Table of distance to the site's neighbours and change in volume per atom for point defects in crystals that contain tellurium

For 13 point defects in crystals that contain tellurium the distance to the site's neighbours and change in volume per atom were computed with HISS, using the unnamed code, and the results are listed below.

\begin{tabular}{lrrrr}
\hline
crystal & crystal structure & defect & mean distance to neighbours (Å) & change in volume (\%) \\
\hline
SrZrTeO6 & P312 & Hf-doped, cell of 54 atoms & 2.082 & -0.07 \\
Ag2HgGeTe3S & Cm & Se-doped, cell of 32 atoms & 2.540 & 0.81 \\
GaHgSbTe & R3m & 25\% Se & 2.678 & -2.08 \\
ZnTe & zinc blende & Mo-doped, cell of 32 atoms & 2.682 & 0.48 \\
PdTe2 & CdI2 type & Cu-doped, cell of 27 atoms & 2.722 & -0.55 \\
In3CuAs2Te2 & P-4m2 & Mn-doped, cell of 32 atoms & 2.748 & 2.62 \\
Ag2SiTe3 & Cmc2\_1 & Au-doped, cell of 36 atoms & 2.749 & -0.43 \\
Zr5Te4 & I4/m & Cl-doped, cell of 27 atoms & 2.800 & -1.47 \\
CdTe & wurtzite & Ga-doped, cell of 36 atoms & 2.814 & -0.01 \\
HgTe & zinc blende & Ca-doped, cell of 32 atoms & 2.985 & 1.69 \\
ScInTe2 & R3m & Bi-doped, cell of 28 atoms & 3.030 & -0.47 \\
InTe & rock salt & Pb-doped, cell of 32 atoms & 3.163 & 1.03 \\
La4InTe3 & I4/mmm & Pb-doped, cell of 32 atoms & 3.256 & 0.14 \\
\hline
\end{tabular}

Of all the entries, Pb-doped La4InTe3 comes out with the largest distance to the site's neighbours (3.256 Å) and Hf-doped SrZrTeO6 with the smallest (2.082 Å). Comparing the change in volume per atom with the distance to the site's neighbours across the table, no obvious trend shows up. Among the crystals, 4 contain indium. Their average distance to the site's neighbours is 3.049 Å, against 2.672 Å for the rest of the table.